We used VASP 6.6.1 with AM05 to calculate the density of states near the Fermi level and degree of spin polarisation near the Fermi level of 7 crystals that contain iron. The table shows the values. The crystal structures had been relaxed beforehand with PBE.

<table>
<tr><th>crystal</th><th>structure</th><th>DOS within 0.2 eV of the Fermi level (states/eV per atom)</th><th>degree of spin polarisation (%)</th></tr>
<tr><td>Fe5NiRh4</td><td>P4/m</td><td>1.2</td><td>80</td></tr>
<tr><td>FeNi2Pt</td><td>P-6m2</td><td>1.1</td><td>64</td></tr>
<tr><td>Fe5Pt3</td><td>Im-3m</td><td>1.4</td><td>79</td></tr>
<tr><td>FeReAs</td><td>P-62m</td><td>0.7</td><td>19</td></tr>
<tr><td>CaNbFePbO6</td><td>F-43m</td><td>0.2</td><td>6</td></tr>
<tr><td>Fe5Co3</td><td>Im-3m</td><td>0.4</td><td>26</td></tr>
<tr><td>ScFeGe</td><td>P-62m</td><td>1.1</td><td>53</td></tr>
</table>

- Of all entries, Fe5NiRh4 has the highest degree of spin polarisation near the Fermi level (80 %). CaNbFePbO6 has the lowest (6 %).
- Crystals with a higher density of states near the Fermi level mostly have a higher degree of spin polarisation near the Fermi level as well.
- For Fe5Pt3 and Fe5NiRh4 the order is not as expected. Fe5Pt3 has a higher density of states near the Fermi level (1.4 states/eV per atom against 1.2 states/eV per atom) and a lower degree of spin polarisation near the Fermi level (79 % against 80 %).